We begin with a table of 8 crystals that contain niobium and their transverse speed of sound, elastic constant C44 and shear modulus. The values come from calculations with MACE-MPA-0, carried out in MACE. The mean atomic mass follows from the formula alone, so it is not among the calculated results.

```
crystal           structure  transverse speed of sound (km/s)  mean atomic mass (u)  C44 (GPa)  shear modulus (GPa)
NbAlC2                 R-3m                              4.08                    36      57.46                 92.5
TiNb4C2N3             P-6m2                              3.95                    49      65.86                113.3
NbMoC                P4/nmm                              3.93                    67     116.78                130.3
Sr2HfNbO6            P4/mmm                              3.58                    54      63.42                 82.5
NbCo3            Cu3Au type                              3.41                    67     136.31                107.3
HfNbN                  P3m1                              2.74                    95      51.08                 82.0
Ba2LaNbO6             Fm-3m                              2.44                    60      19.81                 35.4
KLi2Ta2Nb2AgO12          R3                              2.35                    45      19.20                 33.0
```

The transverse speed of sound of NbAlC2, 4.08 km/s, is the highest in the table, while that of KLi2Ta2Nb2AgO12, 2.35 km/s, is the lowest. Crystals with a higher shear modulus tend to have a higher transverse speed of sound as well.

The tendency is not without exceptions. Compare NbMoC with NbAlC2: the shear modulus of NbMoC, 130.3 GPa, is higher than the 92.5 GPa of NbAlC2, and yet the transverse speed of sound of NbMoC, 3.93 km/s, is lower than that of NbAlC2, 4.08 km/s. Sr2HfNbO6 and HfNbN have nearly the same shear modulus (82.5 GPa and 82.0 GPa), but clearly different transverse speeds of sound: 3.58 km/s and 2.74 km/s. If we take the 3 crystals that contain carbon, their mean transverse speed of sound is 3.99 km/s. For the remaining crystals it is 2.90 km/s.